### Crystals that contain selenium: minimum direct gaps

For 12 crystals that contain selenium, the minimum direct gaps were calculated with B3LYP in VASP and are given in the table. Relaxation of the structures was done first, with PBE+D3(BJ). Mean atomic mass comes from the formula alone, not from the calculations.

```
crystal	mean atomic mass (u)	minimum direct gap (eV)
Bi6TeSe5 (P3m1)	148	0.475
ScBiTeSe2 (R3m)	108	1.448
MoSeS (P-6m2)	69	1.736
ScAsTeSe2 (R3m)	81	1.000
Bi2TeSe2 (R-3m)	141	1.348
GaIn3Se3S (P3m1)	85	1.588
Ga3InTeSe3 (P3m1)	86	0.921
ZrSnSe2S2 (P3m1)	72	2.438
W3MoSe2S6 (Imm2)	83	2.114
BiSb3Te3Se3 (R3m)	119	0.945
Bi2Se3 (R-3m)	131	0.950
Sn5Se7S3 (Cm)	83	1.718
```

Minimum direct gap ranges from 0.475 eV for Bi6TeSe5 to 2.438 eV for ZrSnSe2S2. Where the minimum direct gap is larger, the mean atomic mass is mostly lower. Bi2TeSe2 goes against this: its minimum direct gap is larger than that of Ga3InTeSe3 (1.348 eV against 0.921 eV), yet its mean atomic mass is higher (141 u against 86 u).